This table collects PET-MAD-S 1.6 results for the mean nearest-neighbour distance and maximum zone-centre phonon frequency without LO shift of 10 crystals that contain oxygen. I performed the calculations with UPET.

| crystal | structure | mean nearest-neighbour distance (Å) | max. phonon at Γ, no LO shift (cm⁻¹) |
|---|---|---|---|
| Bi2SO2 | Pnnm | 2.39 | 536.24 |
| Ta2NbWO8 | P2/m | 2.00 | 714.53 |
| WMoO4 | P-42_1m | 1.99 | 817.26 |
| Ir3WO8 | C2/m | 1.97 | 751.89 |
| Ru3WO8 | Pmmm | 1.95 | 722.08 |
| ReMoO6 | Cmmm | 1.87 | 922.00 |
| WTeO6 | Pmm2 | 1.86 | 955.10 |
| TiWO5 | Pm | 1.84 | 960.08 |
| AlGaSeO6 | P-42_1m | 1.83 | 833.06 |
| WMoO6 | Pmm2 | 1.80 | 947.68 |

Of all entries, Bi2SO2 has the largest mean nearest-neighbour distance (2.39 Å) and WMoO6 the smallest (1.80 Å). Across the table, the maximum zone-centre phonon frequency without LO shift and the mean nearest-neighbour distance broadly move in opposite directions. Compare WMoO4 and Ru3WO8. The maximum zone-centre phonon frequency without LO shift of WMoO4 is higher (817.26 cm⁻¹ against 722.08 cm⁻¹), but its mean nearest-neighbour distance is larger (1.99 Å against 1.95 Å), contrary to the tendency. The tendency fails as well for WTeO6 against AlGaSeO6: the maximum zone-centre phonon frequency without LO shift is higher for WTeO6 (955.10 cm⁻¹ vs. 833.06 cm⁻¹), but the mean nearest-neighbour distance of WTeO6 is larger (1.86 Å vs. 1.83 Å).